The following 7 crystals that contain magnesium are shown with band gap, effective hole mass and effective electron mass. The calculations used PBEsol+D3(BJ) and were run in Quantum ESPRESSO 7.5. The structures were not relaxed with the method used here. They were relaxed with PBEsol first. Unlike the other values, the mean atomic mass follows directly from the formula.

| crystal | mean atomic mass (u) | band gap (eV) | hole mass (mₑ) | electron mass (mₑ) |
|---|---|---|---|---|
| Li4Mg4AsP3 (P-43m) | 24 | 1.220 | 0.349 | 0.30 |
| Mg8SeS7 (P3m1) | 31 | 2.653 | 0.708 | 0.25 |
| Mg6ZnS7 (R-3m) | 31 | 1.836 | 0.841 | 0.40 |
| Li4Mg4As3P (P-43m) | 32 | 1.216 | 0.299 | 0.29 |
| Mg6TeSeS4 (P3m1) | 40 | 1.111 | 0.445 | 0.23 |
| Mg4Te2SeS (Cm) | 58 | 1.795 | 0.554 | 0.21 |
| MgCd3Se2S2 (Cmm2) | 73 | 1.152 | 0.331 | 0.12 |

In general, the higher the mean atomic mass, the smaller the effective electron mass. Mg6ZnS7 and Li4Mg4AsP3 go against this. The mean atomic mass of Mg6ZnS7 is higher, 31 u against 24 u. Yet its effective electron mass is larger, 0.40 mₑ against 0.30 mₑ. Crystals that contain selenium, 4 of them, have a mean effective electron mass of 0.20 mₑ. The remaining ones have a mean of 0.33 mₑ. At 0.40 mₑ, the effective electron mass of Mg6ZnS7 is the largest here. The effective electron mass of MgCd3Se2S2, 0.12 mₑ, is the smallest.